**Point defects in crystals that contain sulfur: maximum shift of a host atom, maximum gap near the Fermi level, defect formation energy and maximum atomic spin moment**

For 6 point defects in crystals that contain sulfur, the table gives the maximum shift of a host atom, maximum gap near the Fermi level, defect formation energy and maximum atomic spin moment that PBEsol calculations in GPAW yield.

```
crystal  crystal structure                                      defect  max. shift of a host atom (Å)  max. gap near the Fermi level (eV)  defect formation energy (eV)  max. spin moment of an atom (μB)
NbCu3S4              P-43m                Nb vacancy, cell of 31 atoms                          0.153                               1.087                           5.9                             0.093
GaS                      –   Ga-on-S antisite, sheet, cell of 36 atoms                          0.743                               1.192                           5.0                             0.104
Rb4MoS4              P-43m                 S vacancy, cell of 35 atoms                          0.575                               0.340                           3.1                             1.520
Mn2SeS                R-3m            S interstitial, cell of 29 atoms                          0.988                               0.287                           1.2                             3.825
ZnS               P4_2/mnm            H interstitial, cell of 33 atoms                          0.732                               1.284                           2.0                             0.203
MnCd4S5                R3m  Cd vacancy (site 1 of 4), cell of 29 atoms                          0.228                               0.249                           2.7                             3.842
```

- In most cases, a crystal with a larger maximum atomic spin moment shows a smaller maximum gap near the Fermi level.
- The H interstitial in ZnS runs against this tendency: its maximum atomic spin moment is larger than that of the Nb vacancy in NbCu3S4 (0.203 μB against 0.093 μB), yet its maximum gap near the Fermi level is larger (1.284 eV against 1.087 eV).
- Of all entries, the Cd vacancy in MnCd4S5 has the largest maximum atomic spin moment, at 3.842 μB, and the Nb vacancy in NbCu3S4 the smallest maximum atomic spin moment, at 0.093 μB.

All defects here carry no charge, and their energies assume that atoms are exchanged with the pure elements.